### Maximum shift of a host atom and outward shift of the neighbours of germanium vacancies

This table shows the maximum shift of a host atom and outward shift of the neighbours of 9 germanium vacancies. None of the values is measured: all were calculated in GPAW with PBE.

| crystal | crystal structure | defect | max. shift of a host atom (Å) | mean outward shift of neighbours (Å) |
|---|---|---|---|---|
| SiGe5 | Imm2 | Ge vacancy (next to 3 Ge and 1 Si), cell of 29 atoms | 0.418 | -0.3 |
| Si7Ge3 | Cm | Ge vacancy (site 2 of 3), cell of 29 atoms | 0.456 | -0.3 |
| Si5Ge3 | Pm | Ge vacancy (site 5 of 6), cell of 31 atoms | 0.336 | -0.1 |
| SiGe7 | Amm2 | Ge vacancy (site 1 of 5), cell of 31 atoms | 0.393 | -0.2 |
| Si4Ge5Sn | Cm | Ge vacancy (site 3 of 5), cell of 29 atoms | 1.945 | -0.5 |
| GeS2 | – | Ge vacancy, sheet, cell of 35 atoms | 0.448 | 0.1 |
| Si3Ge7 | R3m | Ge vacancy (site 1 of 7), cell of 39 atoms | 2.121 | -0.6 |
| SiGe4 | C2/m | Ge vacancy (site 4 of 4), cell of 29 atoms | 0.453 | -0.3 |
| Si3Ge2C | P3m1 | Ge vacancy (site 1 of 4), cell of 35 atoms | 0.538 | -0.5 |

There is a tendency in the table for the maximum shift of a host atom to be smaller where the outward shift of the neighbours is larger. The Ge vacancy in GeS2 and the Ge vacancy in SiGe7 are one example that goes against this tendency. The Ge vacancy in GeS2 has the larger outward shift of the neighbours (0.1 Å against -0.2 Å), but its maximum shift of a host atom is larger: 0.448 Å against 0.393 Å. Of all the crystals listed, the Ge vacancy in Si3Ge7 has the largest maximum shift of a host atom, at 2.121 Å. The smallest maximum shift of a host atom belongs to the Ge vacancy in Si5Ge3, at 0.336 Å.